For 15 point defects in crystals that contain tin, the defect formation energy, maximum shift of a host atom and outward shift of the neighbours were calculated with MACE-MPA-0 using MACE 0.3.16, and the results are collected in the table below.

| crystal | crystal structure | defect | defect formation energy (eV) | max. shift of a host atom (Å) | mean outward shift of neighbours (Å) |
|---|---|---|---|---|---|
| CdSnTeSe | R3m | Sn-on-Se antisite, cell of 28 atoms | 1.3 | 0.15 | 0.0 |
| SnSe | rock salt | Sn vacancy, cell of 31 atoms | 0.7 | 0.06 | 0.0 |
| Si2GeSn | P3m1 | Si-on-Sn antisite, cell of 36 atoms | -0.3 | 0.20 | -0.2 |
| SnS2 | – | S-on-Sn antisite, sheet, cell of 36 atoms | 3.8 | 0.16 | -0.2 |
| Sc2Ni2SnTe | R3m | Sc vacancy (site 1 of 2), cell of 23 atoms | 2.6 | 0.09 | 0.0 |
| SiGeSn2O8 | Cmm2 | Sn vacancy (site 1 of 2), cell of 23 atoms | 10.4 | 0.10 | 0.1 |
| HfSi2Ge2SnN8 | P1 | Ge vacancy (site 1 of 2), cell of 27 atoms | 4.8 | 1.00 | 0.4 |
| LiCdPtSn | F-43m | Pt vacancy, cell of 31 atoms | 1.7 | 0.15 | -0.1 |
| GeSn3O8 | Cmmm | O vacancy (site 1 of 3), cell of 23 atoms | 4.1 | 0.38 | 0.0 |
| Ba2ZrSnO6 | I4/m | Zr-on-Ba antisite, cell of 30 atoms | 1.8 | 1.59 | -0.1 |
| Si4GeSnN8 | Pm | Ge-on-Si antisite (site 1 of 4), cell of 28 atoms | 2.2 | 0.09 | 0.1 |
| ZrHf2Si4SnO16 | Immm | Hf-on-Si antisite (site 2 of 2), cell of 24 atoms | -2.3 | 0.33 | 0.2 |
| YAuSn | P6_3mc | Sn vacancy, cell of 35 atoms | 2.2 | 0.27 | -0.1 |
| Cs2SnI6 | Fm-3m | Sn-on-I antisite, cell of 36 atoms | 0.4 | 0.50 | 0.1 |
| Si5GeSn2 | R3m | Sn-on-Ge antisite, cell of 32 atoms | 0.2 | 0.15 | 0.1 |

Of the crystals listed, the Zr-on-Ba antisite in Ba2ZrSnO6 has the largest maximum shift of a host atom, at 1.59 Å, and the Sn vacancy in SnSe the smallest maximum shift of a host atom, at 0.06 Å. No clear relationship between the outward shift of the neighbours and the maximum shift of a host atom emerges from this table. The defects considered carry no charge. Their energies assume that atoms are exchanged with the pure elements.